## A table of minimum direct gap, density, volume per atom and formation energy for crystals of three elements

The table below lists the minimum direct gap, density, volume per atom and formation energy of 7 crystals of three elements, all calculated with LDA in Quantum ESPRESSO 7.5.

| crystal | structure | minimum direct gap (eV) | density (g/cm³) | volume per atom (Å³) | formation energy (eV/atom) |
|---|---|---|---|---|---|
| Si2SnO6 | C222 | 3.324 | 3.2 | 15.820 | −2.5707 |
| Sr3CaO8 | R-3 | 3.044 | 4.2 | 14.276 | −2.2150 |
| GaInP2 | P-4m2 | 0.927 | 4.6 | 22.011 | −0.2876 |
| NaGaSe2 | I4/mcm | 1.584 | 4.9 | 21.386 | −0.8315 |
| ZnCd6S7 | I-4m2 | 0.981 | 4.9 | 23.127 | −0.6966 |
| Sc3GaN4 | Pmmm | 0.327 | 5.2 | 10.500 | −1.7913 |
| SiPbF6 | R-3 | 5.676 | 5.8 | 12.522 | −3.1753 |

Crystals with a higher formation energy tend to have a smaller minimum direct gap, though there are exceptions. Counterexample: ZnCd6S7, formation energy −0.6966 eV/atom, minimum direct gap 0.981 eV, against Sc3GaN4, formation energy −1.7913 eV/atom, minimum direct gap 0.327 eV. The formation energy is higher for ZnCd6S7, the minimum direct gap larger. Of all entries, SiPbF6 has the largest minimum direct gap at 5.676 eV, and Sc3GaN4 has the smallest minimum direct gap at 0.327 eV. On average, the minimum direct gap is 0.946 eV for the 3 crystals that contain gallium, and 3.256 eV for the others.